Unnamed-code calculations with r2SCAN gave the distance to the site's neighbours and substitution energy of the 9 point defects in crystals that contain tin in the table.

| crystal | crystal structure | defect | mean distance to neighbours (Å) | substitution energy (eV) |
|---|---|---|---|---|
| Si5SnC6 | P3m1 | B-doped, cell of 48 atoms | 1.96 | 2.0 |
| Ge15Sn | P3m1 | Al-doped, cell of 48 atoms | 2.47 | 0.1 |
| Si5Sn3 | Amm2 | In-doped, cell of 32 atoms | 2.63 | 0.1 |
| AgPd2Sn | P4/mmm | Pt-doped, cell of 32 atoms | 2.84 | 0.1 |
| LaNiAuSn2 | Cmme | Bi-doped, cell of 30 atoms | 2.86 | 0.4 |
| Sn3PbTe4 | Cmmm | As-doped, cell of 32 atoms | 2.98 | 0.8 |
| Mg6AlSn | P-6m2 | Ag-doped, cell of 24 atoms | 3.07 | 0.0 |
| Zn3Ag3Sn2 | Pmm2 | Bi-doped, cell of 32 atoms | 3.16 | 0.1 |
| Th2Sn3Bi3 | R-3m | Al-doped, cell of 32 atoms | 3.37 | 0.3 |

No consistent trend links distance to the site's neighbours and substitution energy in these data. No crystal in the table exceeds B-doped Si5SnC6 in substitution energy (2.0 eV), and none falls below Ag-doped Mg6AlSn (0.0 eV).

Only neutral defects are considered, and the atoms removed or added are exchanged with the pure elements.